Calculated density, effective electron mass, band gap and mean nearest-neighbour distance are tabulated for 12 crystals that contain oxygen. Calculations were done with r2SCAN in VASP 6.6.1.

```
crystal        structure  density (g/cm³)  electron mass (mₑ)  band gap (eV)  mean nearest-neighbour distance (Å)
La2LuTaO7           Cmmm             7.74               0.594           3.49                               2.1479
Na2GeO3           Cmc2_1             3.36               0.435           3.75                               1.9242
HfSn3O8            P-42m             8.10               0.260           2.46                               2.0211
NaCaBO3             C2/c             2.76               0.531           3.94                               1.7282
BaSrTi2O6         P4/mmm             5.59               0.620           2.18                               2.1300
Sr3HfPb2O9          Cmmm             7.51               0.225           1.10                               2.2152
Ba2HfTiO6           Amm2             7.18               2.886           3.13                               2.1319
Na2Bi2SO3           Imm2             5.60               0.673           1.86                               2.3305
Rb3VO8             I-42m             3.79               3.951           1.47                               1.8351
TiO2            P6_3/mmc             1.82               1.034           3.78                               1.8101
Ba2SrHf4SnO12     I4/mmm             8.15               0.949           3.92                               2.2301
LaLuO3             P-6m2             6.00               0.533           2.25                               2.3034
```

Knowing the effective electron mass of a crystal here says little about its density. The largest effective electron mass is found for Rb3VO8 (3.951 mₑ), the smallest for Sr3HfPb2O9 (0.225 mₑ).